# Calculated change in volume per atom and distance to the site's neighbours of point defects in crystals that contain indium

The following table contains change in volume per atom and distance to the site's neighbours for 16 point defects in crystals that contain indium. The values were calculated with the unnamed code at the HSE06 level.

\begin{tabular}{lrrrr}
\hline
crystal & crystal structure & defect & change in volume (\%) & mean distance to neighbours (Å) \\
\hline
CuInS2 & I-42d & 25\% Ti & 5.3 & 2.47 \\
In7As4P3 & R3 & Se-doped, cell of 28 atoms & 2.4 & 2.75 \\
Hf4InN3 & P6\_3/mmc & P-doped, cell of 48 atoms & 1.9 & 2.40 \\
InP & zinc blende & Y-doped, cell of 32 atoms & 1.4 & 2.69 \\
InTe & rock salt & Bi-doped, cell of 32 atoms & 1.3 & 3.14 \\
La2GaIn & P4/mmm & Sn-doped, cell of 32 atoms & 0.8 & 3.34 \\
InNi & CsCl type & Pb-doped, cell of 32 atoms & 0.8 & 2.71 \\
Sc3InN & Pm-3m & C-doped, cell of 40 atoms & 0.7 & 2.24 \\
InSb & wurtzite & Sn-doped, cell of 36 atoms & 0.0 & 2.79 \\
Ca3InO & Pm-3m & Cd-doped, cell of 35 atoms & -0.3 & 2.91 \\
InPt7 & Fm-3m & Ga-doped, cell of 64 atoms & -0.5 & 2.76 \\
InCdAgSe3 & Cm & Au-doped, cell of 36 atoms & -0.7 & 2.66 \\
La4InTe3 & I4/mmm & Zn-doped, cell of 32 atoms & -0.8 & 3.19 \\
Nb3In & Pm-3n & Ge-doped, cell of 32 atoms & -1.0 & 2.85 \\
InN & wurtzite & Cr-doped, cell of 48 atoms & -1.0 & 1.90 \\
Hf2InN & P6\_3/mmc & W-doped, cell of 32 atoms & -1.3 & 2.24 \\
\hline
\end{tabular}

For these crystals, the distance to the site's neighbours cannot be judged from the change in volume per atom, as no clear trend is seen.